# Net spin moments per atom for a set of crystals of three elements

Using FLEUR with LDA (VWN), net spin moments per atom were computed for 11 crystals of three elements, and these values make up the table below. Structural relaxation was not part of these runs: it had been done before with rev-vdW-DF2. The mean atomic mass is not a calculated result: it follows directly from the formula.

```
crystal   structure  net moment per atom (μB)  mean atomic mass (u)
ReMoS4        P-6m2                     0.000                 68.40
ReMoTe4       P-6m2                     0.000                132.09
VMoSe4        P-6m2                     0.083                 77.13
TaCrTe4        P2/m                     0.408                123.89
VCrTe4         P2/m                     0.581                102.22
CrSiTe3         R-3                     0.600                 92.58
Mn2TeSe        P4mm                     0.712                 79.11
MnSeS          P2/m                     0.880                 55.32
CrSBr          Pmmn                     1.000                 54.65
CrClO          Pmmn                     1.000                 34.48
Li2Mn3F8       R-3m                     1.154                 25.44
```

If only the 3 crystals that contain molybdenum are taken, the mean net spin moment per atom is 0.028 μB. Without them it is 0.792 μB. Mean atomic mass and net spin moment per atom tend to move in opposite directions here, a higher mean atomic mass mostly coming with a smaller net spin moment per atom. Compare VCrTe4 with ReMoS4. With 102.22 u against 68.40 u, VCrTe4 has the higher mean atomic mass, and still its net spin moment per atom is larger: 0.581 μB against 0.000 μB. Turning to CrSiTe3 and VMoSe4, we meet another exception. The mean atomic mass is higher for CrSiTe3 (92.58 u) than for VMoSe4 (77.13 u), yet the net spin moment per atom of CrSiTe3 is larger, at 0.600 μB compared with 0.083 μB for VMoSe4.